### Table of volumes per atom, crystals of space group P4_132

Set: 10 crystals of space group P4_132. Quantities: volumes per atom. Source: PBE calculations in VASP. Mean atomic mass is a property of the formula, not an output of the calculations.

<table>
<tr><th>crystal</th><th>mean atomic mass (u)</th><th>volume per atom (Å³)</th></tr>
<tr><td>Cr3Fe2B</td><td>46</td><td>10.72</td></tr>
<tr><td>Mn</td><td>55</td><td>10.88</td></tr>
<tr><td>Cr3Ga2C</td><td>51</td><td>11.59</td></tr>
<tr><td>V3Zn2C</td><td>49</td><td>12.17</td></tr>
<tr><td>Ni2Mo3C</td><td>70</td><td>12.41</td></tr>
<tr><td>V3Re2C</td><td>90</td><td>12.76</td></tr>
<tr><td>V3Re2B</td><td>89</td><td>12.97</td></tr>
<tr><td>Fe2Mo3B</td><td>68</td><td>13.04</td></tr>
<tr><td>Cr2Mo3B</td><td>67</td><td>13.19</td></tr>
<tr><td>V2W3C</td><td>111</td><td>13.53</td></tr>
</table>

The volume per atom is largest for V2W3C and smallest for Cr3Fe2B. The two values are 13.53 Å³ and 10.72 Å³. In most cases, where the volume per atom is larger, the mean atomic mass is higher.

Cr2Mo3B goes against this. Its volume per atom is larger than that of V3Re2C (13.19 Å³ against 12.76 Å³). Yet its mean atomic mass is lower (67 u against 90 u). One more exception concerns V3Zn2C and Mn. The volume per atom is 12.17 Å³ for V3Zn2C and 10.88 Å³ for Mn, so it is larger for V3Zn2C. The mean atomic mass is 49 u for V3Zn2C and 55 u for Mn. So V3Zn2C has the lower mean atomic mass here as well. Mean volume per atom: 12.86 Å³ for the 4 crystals that contain vanadium, 11.97 Å³ for the others.